## Table of calculated formation energy, volume per atom and band gap: crystals that contain oxygen

Listed below are 12 crystals that contain oxygen together with their formation energy, volume per atom and band gap. Each value comes from a calculation with PBE+D4 in VASP.

```
crystal        structure  formation energy (eV/atom)  volume per atom (Å³)  band gap (eV)
AgAuO               Cmme                       -0.03                  17.5            0.5
InAuO               Cmme                       -0.28                  20.3            0.0
NaAuO               Cmme                       -0.72                  18.7            1.7
BiClO             P4/nmm                       -1.43                  18.6            2.6
MgZnH4O4            C2/m                       -1.51                   8.0            3.0
Na6Te2ClO8F        Fm-3m                       -1.62                  17.4            2.8
Na6Se2ClO8F        Fm-3m                       -1.62                  15.7            3.8
Na6S2ClO8F         Fm-3m                       -2.01                  14.3            4.9
AlGaIn2O6          P-6m2                       -2.10                  11.4            1.8
NaSr3BiO6           R-3c                       -2.22                  15.5            1.8
Na2Sr6BiSbO12        R-3                       -2.33                  15.1            2.0
NaSr3SbO6           R-3c                       -2.45                  14.7            3.0
```

The volume per atom ranges from 8.0 Å³ for MgZnH4O4 to 20.3 Å³ for InAuO. In most cases, a higher formation energy goes together with a larger volume per atom. One exception: MgZnH4O4 has a higher formation energy than NaSr3BiO6 (-1.51 eV/atom against -2.22 eV/atom), while the volume per atom of MgZnH4O4 is smaller (8.0 Å³ against 15.5 Å³). Splitting the table by whether the crystals contain gold gives 3 crystals with a mean volume per atom of 18.8 Å³, and a mean of 14.5 Å³ for the rest. The series Na6S2ClO8F 14.3 Å³, Na6Se2ClO8F 15.7 Å³, Na6Te2ClO8F 17.4 Å³ replaces one element by the next one down its group. The volume per atom increases at every step.